# Results for films with (100) faces: ionisation energy, electron affinity and minimum direct gap

The table lists the ionisation energy, electron affinity and minimum direct gap of 8 films with (100) faces. I calculated all values with RPBE+D3 in GPAW. For the structures, I used the result of a relaxation with PBE done before these runs.

```
crystal          crystal structure                     film  ionisation energy (eV)  electron affinity (eV)  minimum direct gap (eV)
Au4N3F3(100)                    C2                    9.0 Å                    5.39                    5.06                      0.4
Ga5Sb2As2P(100)               Imm2                    8.3 Å                    4.79                    3.75                      1.1
Al2GaAs2P(100)                Imm2                    8.0 Å                    5.32                    4.03                      1.6
Ga2O3(100)                       –  12 Å, Ga at the surface                    6.87                    4.78                      2.1
Ga3InO6(100)                     –  12 Å, In at the surface                    6.58                    4.47                      2.1
AlGa3O6(100)                     –  12 Å, Al at the surface                    6.61                    4.16                      2.5
Cs2TeC2SN2(100)                  –   8 Å, Te at the surface                    5.08                    1.56                      3.5
CsCSN(100)                       –    8 Å, S at the surface                    5.36                    1.36                      4.0
```

Of the crystals in the table, Au4N3F3(100) has the largest electron affinity, at 5.06 eV, and CsCSN(100) has the smallest electron affinity, at 1.36 eV. Where the electron affinity is larger, the ionisation energy is mostly higher too.

Au4N3F3(100) does not follow this: its electron affinity is larger than that of AlGa3O6(100) (5.06 eV against 4.16 eV), yet its ionisation energy is lower (5.39 eV against 6.61 eV). The same kind of exception appears when I compare Ga5Sb2As2P(100) with CsCSN(100). The electron affinity of Ga5Sb2As2P(100) is 3.75 eV and that of CsCSN(100) is 1.36 eV, so Ga5Sb2As2P(100) has the larger electron affinity. Even so, the ionisation energy of Ga5Sb2As2P(100) (4.79 eV) is lower than that of CsCSN(100) (5.36 eV). The 5 crystals that contain gallium have a mean electron affinity of 4.24 eV, the others a mean of 2.66 eV.